The table covers 10 crystals of space group Fmmm. For each one it lists the longitudinal speed of sound and volume per atom, as calculated in MACE 0.3.16 with MACE-MPA-0.

```
crystal      longitudinal speed of sound (km/s)  volume per atom (Å³)
FeCo7Ni8                                    6.5                11.021
Ta2Al9W                                     6.4                14.957
NbMo2                                       6.4                16.442
Nb2Re                                       5.6                16.959
Nb2W3                                       5.5                16.840
Hf2W                                        3.5                19.756
MnSnBi                                      3.2                22.334
Cs3Rb3Br2O2                                 3.0                37.076
Cs2Pd2PtSe4                                 2.2                30.558
CsSnPbCl5                                   2.1                33.401
```

If we sort the table by longitudinal speed of sound, FeCo7Ni8 comes out on top with 6.5 km/s and CsSnPbCl5 at the bottom with 2.1 km/s. Here longitudinal speed of sound and volume per atom tend to go in opposite directions: where the longitudinal speed of sound is higher, the volume per atom is mostly smaller. A counterexample is Nb2Re, which has a higher longitudinal speed of sound than Nb2W3 (5.6 km/s against 5.5 km/s) and still a volume per atom that is larger (16.959 Å³ against 16.840 Å³).